Runs in VASP 6.6.1 with PBEsol gave the band gap and volume per atom of the 17 crystals that contain magnesium listed in the table.

```
crystal                band gap (eV)  volume per atom (Å³)
MgNb2O6 (P2_12_12)               2.9                  11.3
MgCdSi4Sn2O12 (C2)               3.2                  12.3
Mg2CdPbF8 (I4/mmm)               3.7                  12.5
MgCd3Cu2O6 (P3m1)                0.0                  13.4
MgCd2Cu2HgO6 (Cm)                0.0                  13.7
MgPt (P2_13)                     0.0                  15.9
MgZnAgGe (F-43m)                 0.0                  17.3
Mg6Si2SO (C2/m)                  0.0                  17.7
MgCuSb (half-Heusler)            0.0                  19.5
Mg4Al3In (R-3m)                  0.0                  20.1
Mg5TeSe2S2 (I4mm)                1.3                  20.4
LiMg (WC type)                   0.0                  21.0
Na4Mg2SeS3 (P1)                  2.5                  25.3
Mg2Sn2Te3S (Pmmm)                0.0                  26.7
Mg2Cd2HgSe4S (Pm)                0.4                  26.8
MgCd5Se6 (P3m1)                  0.7                  27.9
MgSnBiP (I2_12_12_1)             0.0                  29.9
```

The volume per atom ranged from 11.3 Å³ for MgNb2O6 up to 29.9 Å³ for MgSnBiP. No clear relation between the band gap and the volume per atom was seen in this table. The mean volume per atom was 13.7 Å³ among the 5 crystals that contain oxygen and 21.9 Å³ among the rest.